### Calculated density and mean nearest-neighbour distance of crystals of three elements

The calculations cover 8 crystals of three elements. They were run with CHGNet 0.3.0 in the chgnet package. The table collects the resulting density and mean nearest-neighbour distance. The mean atomic mass is not a calculated result. It follows directly from the formula.

| crystal | density (g/cm³) | mean atomic mass (u) | mean nearest-neighbour distance (Å) |
|---|---|---|---|
| ZnCr2S4 (spinel) | 3.9 | 43 | 2.3683 |
| HfTaSi (Amm2) | 12.3 | 129 | 2.7553 |
| La2PdO4 (I4/mmm) | 7.0 | 64 | 2.2517 |
| Cu2P2O7 (C2/m) | 3.9 | 27 | 1.6116 |
| RbAlO2 (Fd-3m) | 3.6 | 36 | 2.1562 |
| MgZnTe2 (P3m1) | 4.5 | 86 | 2.7195 |
| TaAlO4 (Cmmm) | 7.1 | 45 | 1.9497 |
| TaVO5 (Cmmm) | 4.2 | 45 | 1.8497 |

A higher mean atomic mass usually means a larger mean nearest-neighbour distance in this table. The link is a tendency, not an exact one. One exception is TaVO5 against RbAlO2. TaVO5 has the higher mean atomic mass (45 u against 36 u). Yet its mean nearest-neighbour distance is smaller: 1.8497 Å against 2.1562 Å.